# Crystals of two elements and their calculated minimum direct gaps

We calculate the minimum direct gaps of 8 crystals of two elements with revPBE, using GPAW, and collect the values in the table below. We use crystal structures that were relaxed beforehand with PBEsol. The formula fixes the mean atomic mass, so this column does not depend on the calculations.

```
crystal          mean atomic mass (u)  minimum direct gap (eV)
SiO2 (Ima2)                     20.03                    7.003
SiO2 (I4_1/amd)                 20.03                    6.887
HfO2 (P3_121)                   70.16                    4.843
Si3N4 (P31c)                    20.04                    4.809
PbF2 (Pnma)                     81.73                    4.601
PbCl2 (Pnma)                    92.70                    4.033
PbBr2 (Pnma)                   122.34                    3.341
SnO2 (P6_222)                   50.24                    2.180
```

Where the minimum direct gap is larger, the mean atomic mass is mostly lower. The tendency does not hold for PbF2 and SnO2. With 4.601 eV against 2.180 eV, PbF2 has the larger minimum direct gap, yet its mean atomic mass is higher: 81.73 u against 50.24 u.